### Table of lattice parameter a, formation energy and Fermi velocity for crystals with the Heusler structure that contain cobalt

Using SIESTA with PBE, we computed lattice parameter a, formation energy and Fermi velocity for 7 crystals with the Heusler structure that contain cobalt. The values follow.

```
crystal   a (Å)  formation energy (eV/atom)  mean Fermi velocity (×10⁵ m/s)
Al2CoRu  5.8829                       -0.62                            4.45
Al2FeCo  5.7257                       -0.43                            3.03
Al2CoCu  5.8520                       -0.36                            5.35
LiAl2Co  5.8768                       -0.36                            5.06
TiCo2Sn  6.1108                       -0.32                            3.23
TiAl2Co  6.0698                       -0.29                            1.94
TiCo2Hg  6.0713                       -0.12                            2.74
```

The largest lattice parameter a belongs to TiCo2Sn (6.1108 Å), the smallest to Al2FeCo (5.7257 Å). Crystals whose formation energy is higher tend to have a larger lattice parameter a as well. One case against the tendency is Al2CoCu versus Al2CoRu: formation energy -0.36 eV/atom against -0.62 eV/atom, but lattice parameter a 5.8520 Å against 5.8829 Å, so the lattice parameter a of Al2CoCu is smaller. Crystals that contain titanium (3 in all) average 6.0840 Å in lattice parameter a, against 5.8344 Å for the remaining ones.